Computed maximum atomic spin moment and density of states near the Fermi level for crystals of three elements

Below are 8 crystals of three elements. The columns give their maximum atomic spin moment and density of states near the Fermi level. These values come from MS2 calculations in VASP.

```
crystal                    max. spin moment of an atom (μB)  DOS within 0.2 eV of the Fermi level (states/eV per atom)
MgVN2 (P6_3/mmc)                                        0.9                                                      0.166
AlFe3B (Pm-3m)                                          0.8                                                      0.286
ZrVN2 (P4/mmm)                                          1.8                                                      0.279
GaNi2Ru (Heusler)                                       1.1                                                      0.931
HfCoSi (half-Heusler)                                   0.9                                                      0.706
BaRuO3 (cubic perovskite)                               1.3                                                      0.263
ZrCrN2 (P4/mmm)                                         2.6                                                      0.326
NbCrN2 (P-6m2)                                          0.9                                                      0.480
```

In this table, the maximum atomic spin moment and the density of states near the Fermi level show no clear relation.